Table of Poisson's ratio, density and density of states near the Fermi level for crystals of two elements

VASP was used with r2SCAN to calculate the Poisson's ratio, density and density of states near the Fermi level of the 18 crystals of two elements tabulated below. The column giving mean atomic mass is obtained from each formula and is not an outcome of the calculations.

```
crystal   structure  Poisson's ratio  density (g/cm³)  mean atomic mass (u)  DOS within 0.2 eV of the Fermi level (states/eV per atom)
Mn3Si    Cu3Au type          -0.0021              6.4                  48.2                                                        0.8
NbSi2        P6_422           0.1760              5.7                  49.7                                                        0.4
Ge7C          P-43m           0.2165              5.4                  65.1                                                        0.1
TiAs       P6_3/mmc           0.2390              5.9                  61.4                                                        0.5
CaIn      CsCl type           0.2396              4.5                  77.4                                                        0.4
TaSi           Cmmm           0.2792             11.1                 104.5                                                        0.4
W3Mo          Fm-3m           0.2893             16.9                 161.9                                                        0.5
Cd3Mo    Cu3Au type           0.2956              9.6                 108.3                                                        0.3
WB2          P6/mmm           0.2966             13.0                  68.5                                                        0.4
TaCd3    Cu3Au type           0.2972             11.1                 129.5                                                        0.4
PtSi         P4/nmm           0.3063             12.8                 111.6                                                        0.1
ScGa      CsCl type           0.3148              5.1                  57.3                                                        0.4
AgPd3          Cmmm           0.3573             11.4                 106.8                                                        1.1
AuPd3    Cu3Au type           0.3758             13.7                 129.1                                                        1.2
AuSn      NiAs type           0.3786             11.5                 157.8                                                        0.3
PdPt3    Cu3Au type           0.3897             18.9                 172.9                                                        1.7
PtS       rock salt           0.3898             11.9                 113.6                                                        0.5
Ag2Te          Cmce           0.4039              8.0                 114.4                                                        0.1
```

At 0.4039, the Poisson's ratio of Ag2Te is the highest in the table, whereas that of Mn3Si, at -0.0021, is the lowest. In most cases, the entries with a higher mean atomic mass are also those with a higher Poisson's ratio. The trend does not hold for W3Mo and AgPd3. Although W3Mo has the higher mean atomic mass of the two (161.9 u versus 106.8 u), its Poisson's ratio of 0.2893 is lower than that of AgPd3 (0.3573).